# Crystals that contain mercury and their calculated density, minimum direct gap and mean nearest-neighbour distance

Listed here are 10 crystals that contain mercury together with their density, minimum direct gap and mean nearest-neighbour distance, which were computed with rev-vdW-DF2 using Quantum ESPRESSO. The column of mean atomic masses is taken from the formulas and does not come from the calculations.

```
crystal  structure  density (g/cm³)  mean atomic mass (u)  minimum direct gap (eV)  mean nearest-neighbour distance (Å)
HgCl2       Cmc2_1             5.22                 90.50                      2.8                                 2.36
HgBr2       Cmc2_1             6.11                120.13                      2.1                                 2.51
HgCl        I4/mmm             7.06                118.02                      2.9                                 2.46
HgCl2     P4_2/nmc             5.37                 90.50                      1.5                                 2.54
HgBr        I4/mmm             7.57                140.25                      2.4                                 2.60
HgBr2     P4_2/nmc             5.99                120.13                      1.2                                 2.67
HgPbS2        P3m1             6.42                117.98                      0.8                                 2.64
HgI2      P4_2/nmc             6.18                151.46                      0.9                                 2.85
HgF         I4/mmm             9.66                109.79                      2.5                                 2.16
HgPb2I6       P3m1             6.26                152.93                      1.5                                 3.19
```

Among the entries, HgCl has the largest minimum direct gap at 2.9 eV, while HgPbS2 has the smallest, at 0.8 eV. In general, a larger mean nearest-neighbour distance goes along with a smaller minimum direct gap in this set. The tendency does not hold for every pair. HgPb2I6 has the larger mean nearest-neighbour distance (3.19 Å against 2.64 Å for HgPbS2), yet its minimum direct gap of 1.5 eV is larger than that of HgPbS2, at 0.8 eV. A further exception concerns HgCl and HgF: HgCl has the larger mean nearest-neighbour distance of the two, 2.46 Å against 2.16 Å, yet its minimum direct gap is larger than that of HgF, with 2.9 eV compared with 2.5 eV. HgBr and HgPbS2 have nearly the same mean nearest-neighbour distance, 2.60 Å and 2.64 Å, but clearly different values of the minimum direct gap, 2.4 eV and 0.8 eV. Taken separately, the 3 crystals that contain chlorine average 2.4 eV in minimum direct gap, and the rest average 1.6 eV.